Computed elastic constant C12 and c-axis lattice thermal conductivity at 300 K for a set of crystals of four elements

The following table gathers calculated values of the elastic constant C12 and c-axis lattice thermal conductivity at 300 K for 10 crystals of four elements. All of them come from PBEsol calculations carried out in the unnamed code.

```json
[
  {"crystal": "AlGaIn4As6", "structure": "P3m1", "C12 (GPa)": 42.94, "c-axis lattice thermal conductivity at 300 K (W/(m K))": 9},
  {"crystal": "MgPb3Te2Se2", "structure": "R3m", "C12 (GPa)": 31.73, "c-axis lattice thermal conductivity at 300 K (W/(m K))": 1},
  {"crystal": "Zn2GeSnAs4", "structure": "I-4", "C12 (GPa)": 48.30, "c-axis lattice thermal conductivity at 300 K (W/(m K))": 15},
  {"crystal": "TlCd2AgSe4", "structure": "I-42m", "C12 (GPa)": 45.98, "c-axis lattice thermal conductivity at 300 K (W/(m K))": 3},
  {"crystal": "AlGa3InSb5", "structure": "R3m", "C12 (GPa)": 32.14, "c-axis lattice thermal conductivity at 300 K (W/(m K))": 9},
  {"crystal": "Cd6Te3Se2S", "structure": "P3m1", "C12 (GPa)": 38.86, "c-axis lattice thermal conductivity at 300 K (W/(m K))": 3},
  {"crystal": "GaIn2As2P", "structure": "I-4m2", "C12 (GPa)": 27.64, "c-axis lattice thermal conductivity at 300 K (W/(m K))": 18},
  {"crystal": "In4SbAsP2", "structure": "I-42m", "C12 (GPa)": 44.70, "c-axis lattice thermal conductivity at 300 K (W/(m K))": 13},
  {"crystal": "MgAg2SnSe4", "structure": "I-42m", "C12 (GPa)": 47.67, "c-axis lattice thermal conductivity at 300 K (W/(m K))": 1},
  {"crystal": "Ga6Sb2AsP3", "structure": "P3m1", "C12 (GPa)": 39.75, "c-axis lattice thermal conductivity at 300 K (W/(m K))": 9}
]
```

- Zn2GeSnAs4 and MgAg2SnSe4 have almost equal elastic constant C12, 48.30 GPa and 47.67 GPa, yet their c-axis lattice thermal conductivity at 300 K is quite different: 15 W/(m K) for the first and 1 W/(m K) for the second.
- The c-axis lattice thermal conductivity at 300 K does not follow the elastic constant C12 in any recognisable way across this set.
- A useful split is between the 4 crystals that contain selenium and the others. The mean c-axis lattice thermal conductivity at 300 K is 2 W/(m K) for the former and 12 W/(m K) for the latter.